**Formation energy and volume per atom for a set of crystals that contain titanium**

For this exercise I calculated the formation energy and volume per atom of 12 crystals that contain titanium with SevenNet-0, running SevenNet, and collected the results in the table below. I did not calculate the mean atomic mass. It comes directly from the chemical formula.

| crystal | formation energy (eV/atom) | volume per atom (Å³) | mean atomic mass (u) |
|---|---|---|---|
| TiAuPd (Cmme) | -0.55 | 16.5 | 117.09 |
| Ti2NiPtSi2Ge2 (Pm) | -0.51 | 15.6 | 68.87 |
| TiNb2C (R-3m) | -0.40 | 15.1 | 61.42 |
| TiNbSi2Ge2 (C2) | -0.49 | 15.5 | 57.03 |
| ZrTiSnPbO6 (Pmm2) | -2.40 | 14.4 | 56.10 |
| YTiSi (P4/nmm) | -0.70 | 20.7 | 54.95 |
| TiAl2Ag (I-4m2) | -0.24 | 16.5 | 52.43 |
| LaTiAlGeO6 (F-43m) | -2.68 | 11.3 | 38.24 |
| SrTiO3 (I4/mcm) | -3.18 | 12.3 | 36.70 |
| Zr2TiO6 (P-3m1) | -3.15 | 10.7 | 36.26 |
| Zr2TiO6 (Immm) | -3.14 | 10.7 | 36.26 |
| KScTi2O6 (Pmm2) | -3.00 | 13.0 | 27.58 |

If I take only the 6 crystals that contain oxygen, the mean volume per atom is 12.1 Å³. Without them it is 16.6 Å³. Crystals with a larger volume per atom mostly have a higher formation energy as well. Not every pair fits. The formation energy of YTiSi is lower than that of TiNb2C (-0.70 eV/atom against -0.40 eV/atom), although the volume per atom of YTiSi is larger (20.7 Å³ against 15.1 Å³).